# Volume per atom and formation energy for a set of crystals of four elements

In this table, 12 crystals of four elements appear with their volume per atom and formation energy. None of the numbers were measured. All were calculated with PBE+U in VASP.

```
crystal      structure  volume per atom (Å³)  formation energy (eV/atom)
Gd2NiPtP2       Pmc2_1                 18.63                      −1.255
KFeGe3O8           P-1                 16.77                      −2.067
Mn2CdP2O10        Fddd                 11.36                      −2.120
RbGaFeF6          Imma                 16.02                      −2.909
Cs2LiMn3F12       R-3m                 16.14                      −2.968
Ba2TaMnO6       I4/mmm                 13.72                      −3.100
Ba3FeRhO6         R-3c                 15.34                      −2.381
Li4FeAgO4         Aea2                 11.08                      −1.715
VMnTlF7           Cmcm                 14.50                      −2.828
RbMn2InF10        Pmma                 14.18                      −2.754
NaNbV2O8          Pmmn                 13.41                      −2.534
Ba6V2ZnO12        C2/m                 15.66                      −2.825
```

At the top end of the volume per atom range stands Gd2NiPtP2 with 18.63 Å³. The bottom end is Li4FeAgO4 with 11.08 Å³. Between volume per atom and formation energy there is no evident trend across the listed crystals.